The table lists density of states near the Fermi level, maximum shift of a host atom, defect formation energy and outward shift of the neighbours for 13 point defects in crystals that contain carbon, all calculated with LDA in VASP 6.6.1.

| crystal | crystal structure | defect | DOS within 0.4 eV of the Fermi level (states/eV per atom) | max. shift of a host atom (Å) | defect formation energy (eV) | mean outward shift of neighbours (Å) |
|---|---|---|---|---|---|---|
| Al3InC3 | P-6m2 | Al vacancy (4-fold site), cell of 27 atoms | 0.2 | 1.118 | 2.4 | 0.84 |
| Si3Ge2C | P3m1 | Ge vacancy (site 2 of 2), cell of 23 atoms | 0.2 | 0.553 | 1.7 | -0.49 |
| TaSiC2 | P3m1 | C vacancy (site 4 of 6), cell of 35 atoms | 0.3 | 0.537 | 2.2 | 0.22 |
| NbSiC2 | P6_3mc | C vacancy (4-fold site), cell of 31 atoms | 0.3 | 0.461 | 0.2 | -0.03 |
| HfNbCN | R3m | Hf vacancy, cell of 27 atoms | 0.3 | 0.146 | 4.8 | 0.07 |
| TaNbC2 | R-3m | C vacancy, cell of 27 atoms | 0.4 | 0.102 | 0.3 | 0.10 |
| LaB4C2 | P4/mmm | B-on-C antisite, cell of 28 atoms | 0.3 | 0.096 | -2.3 | 0.09 |
| Ti3CN2 | P2_1/m | C vacancy, cell of 23 atoms | 0.4 | 0.082 | 1.1 | 0.07 |
| HfTiC2 | R-3m | Hf vacancy, cell of 27 atoms | 0.3 | 0.069 | 9.4 | 0.07 |
| HfTaCN | R3m | C-on-N antisite, cell of 28 atoms | 0.3 | 0.041 | 1.8 | -0.03 |
| NbW2CN2 | P-6m2 | N vacancy, cell of 23 atoms | 0.3 | 0.033 | 3.9 | 0.00 |
| Nb3CN2 | R32 | C-on-N antisite, cell of 24 atoms | 0.4 | 0.011 | 2.8 | 0.00 |
| Ti2CN | R-3m | N-on-C antisite, +1.5% biaxial strain in the (0001) plane, cell of 28 atoms | 0.3 | 0.009 | -2.5 | 0.01 |

Range of defect formation energy: from -2.5 eV for the N-on-C antisite in Ti2CN up to 9.4 eV for the Hf vacancy in HfTiC2. For this set, defect formation energy shows no obvious dependence on density of states near the Fermi level. For the defect energies, atoms are exchanged with the pure elements and the defects are neutral.